Effective electron mass and band gap for crystals of space group I4/m, as calculated

Here we collect 8 crystals of space group I4/m together with their effective electron mass and band gap. Every value was calculated with PBEsol, using VASP 6.6.1.

| crystal | electron mass (mₑ) | band gap (eV) |
|---|---|---|
| Sr2ZrHfO6 | 0.660 | 3.85 |
| Sr2PdTeO6 | 1.317 | 0.91 |
| TiSnPb2O6 | 0.336 | 2.27 |
| MoTeO6 | 0.334 | 0.77 |
| Ca2ScSbO6 | 0.611 | 3.81 |
| Sr2NbBiO6 | 0.567 | 2.11 |
| Ba2Zr6BCl17 | 1.776 | 1.06 |
| La2AlGaO6 | 0.592 | 3.46 |

For these crystals, the effective electron mass does not rise or fall in any regular way with the band gap. The band gap is largest for Sr2ZrHfO6, at 3.85 eV, and smallest for MoTeO6, at 0.77 eV.